## Crystals of three elements: computed volume per atom and density

The following volume per atom and density of 12 crystals of three elements were calculated with MACE at the MACE-MPA-0 level. Values of mean atomic mass come from the chemical formula rather than from the calculations.

| crystal | structure | mean atomic mass (u) | volume per atom (Å³) | density (g/cm³) |
|---|---|---|---|---|
| Na3AsS4 | P-42_1c | 34 | 22.7 | 2.49 |
| Al8SbAs7 | Pm | 54 | 24.1 | 3.71 |
| GaAsO4 | P3_121 | 35 | 15.1 | 3.81 |
| Ca2CrO4 | I4/mmm | 28 | 12.2 | 3.81 |
| Y3ScO6 | R-3 | 41 | 14.5 | 4.67 |
| Zr2BC | P4/mmm | 51 | 14.0 | 6.07 |
| ZrV2N3 | Immm | 39 | 10.0 | 6.50 |
| CuWO4 | P-1 | 52 | 11.9 | 7.25 |
| In4Ag3Sn | Pm | 113 | 23.6 | 7.92 |
| Hf2SeN2 | Immm | 93 | 17.6 | 8.75 |
| HfTa3Si4 | Pmma | 104 | 16.0 | 10.79 |
| Hf3TiC4 | Pm-3m | 79 | 12.1 | 10.80 |

The density tends to follow the mean atomic mass: a higher mean atomic mass usually comes with a higher density. Compare Al8SbAs7 with ZrV2N3: the mean atomic mass is 54 u against 39 u, while the density is 3.71 g/cm³ against 6.50 g/cm³, so the density of Al8SbAs7 is lower despite its higher mean atomic mass.

More room per atom makes Al8SbAs7 less dense than ZrV2N3 even though its atoms are heavier. The volumes per atom are 24.1 Å³ and 10.0 Å³, and density is the mean atomic mass divided by the volume per atom. The densities span 2.49 g/cm³ (Na3AsS4) to 10.80 g/cm³ (Hf3TiC4).